Results for crystals of space group P2: lattice parameter b, formation energy and lattice parameter c

For each of 15 crystals of space group P2, the table gives lattice parameter b, formation energy and lattice parameter c. Values are results of LDA calculations carried out with VASP.

| crystal | b (Å) | formation energy (eV/atom) | c (Å) |
|---|---|---|---|
| SiSnCO6 | 5.42 | −1.930 | 4.96 |
| YScTa2O8 | 5.48 | −3.612 | 5.13 |
| Hf2TiSnO8 | 5.50 | −3.309 | 5.83 |
| NbVIn2O8 | 5.67 | −2.498 | 5.00 |
| NbIn2SbO8 | 5.72 | −2.267 | 5.14 |
| MgCdW2O8 | 5.74 | −2.483 | 4.98 |
| ZnCdW2O8 | 5.77 | −2.216 | 4.97 |
| GaSiGeO6 | 5.93 | −2.048 | 5.29 |
| SiGeSnO6 | 5.96 | −2.154 | 5.45 |
| FeSiGeO6 | 5.98 | −1.947 | 5.32 |
| Hf2Ti2CN | 6.06 | −1.091 | 5.45 |
| ZrSiGeO6 | 6.10 | −2.806 | 5.62 |
| SiSnPbO6 | 6.20 | −1.733 | 5.64 |
| SiGe2Sn | 7.34 | 0.217 | 3.90 |
| SiGe2Pb | 7.60 | 0.306 | 3.92 |

The lattice parameter b and the formation energy broadly rise together: a larger lattice parameter b usually comes with a higher formation energy. ZrSiGeO6 and SiSnCO6 do not follow this tendency. ZrSiGeO6 has the larger lattice parameter b (6.10 Å against 5.42 Å), but its formation energy (−2.806 eV/atom) is lower than that of SiSnCO6 (−1.930 eV/atom). Calculations of this type do not show that all of these crystals can be made. Some have not been made and exist only on paper.